**Minimum optical phonon frequency and elastic constant C11 of crystals of space group P4mm**

For each of 13 crystals of space group P4mm, the minimum optical phonon frequency and elastic constant C11 were calculated with PBE in VASP and entered in the table below.

```
crystal     min. optical phonon at Γ (cm⁻¹)  C11 (GPa)
CsNaHI                                 29.3         20
RbNaHI                                 34.2         23
KNaHI                                  38.4         26
K2Ca2BiAs                              40.0         39
K2Ca2AsP                               47.8         48
BaCd2AsP                               50.2         79
K2Mg2BiSb                              62.6         50
TiZn2Ni2Au                             69.5        141
AlAgPtIr                               70.8        283
NiPtRu2                               104.9        501
Ca2ZrTiO6                             105.7        216
Ti2ZnPd                               146.6        171
MnAlCoCu                              168.1        188
```

No crystal in the table exceeds MnAlCoCu in minimum optical phonon frequency (168.1 cm⁻¹), and none falls below CsNaHI (29.3 cm⁻¹). Sorting the table by minimum optical phonon frequency shows the elastic constant C11 increasing for the most part. A departure from this is found for Ti2ZnPd and AlAgPtIr. Although the minimum optical phonon frequency of Ti2ZnPd is higher (146.6 cm⁻¹ versus 70.8 cm⁻¹), its elastic constant C11 is lower (171 GPa versus 283 GPa). MnAlCoCu and NiPtRu2 likewise depart from the tendency. With 168.1 cm⁻¹ against 104.9 cm⁻¹, MnAlCoCu has the higher minimum optical phonon frequency, but its elastic constant C11 (188 GPa) is lower than that of NiPtRu2 (501 GPa). Similar values of minimum optical phonon frequency need not imply similar values of elastic constant C11: NiPtRu2 and Ca2ZrTiO6 have 104.9 cm⁻¹ and 105.7 cm⁻¹, but 501 GPa and 216 GPa. For the 3 crystals that contain sodium, the mean minimum optical phonon frequency comes to 34.0 cm⁻¹. The remaining crystals average 86.6 cm⁻¹.